The table lists density of states near the Fermi level and minimum optical phonon frequency for 15 crystals of space group P4/mmm. I calculated every value with PBEsol, running the unnamed code.

| crystal | DOS within 0.2 eV of the Fermi level (states/eV per atom) | min. optical phonon at Γ (cm⁻¹) |
|---|---|---|
| V5Mo3 | 1.018 | 33.11 |
| VCrCN | 0.867 | 118.50 |
| Nb5Mo3 | 0.778 | 59.20 |
| AlRu2Mo3 | 0.743 | 92.78 |
| LaCd2Ru2B | 0.654 | 61.61 |
| Y2ZnPt | 0.607 | 85.96 |
| Zr4AgAu | 0.595 | 66.56 |
| Mn2ZnNi | 0.587 | 58.23 |
| Ta2Al5Ag | 0.579 | 27.49 |
| MnAl2Ir | 0.517 | 117.82 |
| NiPdSn4 | 0.412 | 72.18 |
| Ru3WSi2 | 0.378 | 82.59 |
| NiIrSn4 | 0.329 | 81.25 |
| ZrHfSiGe | 0.244 | 85.99 |
| InP2BrO4 | 0.124 | -412.51 |

Between the density of states near the Fermi level and the minimum optical phonon frequency there is no clear connection in these results. Averaged over the 3 crystals that contain molybdenum, the density of states near the Fermi level comes to 0.846 states/eV per atom. For the rest it is 0.491 states/eV per atom. In the phonon table, a negative frequency stands for an imaginary one. This means the structure is not stable in this form.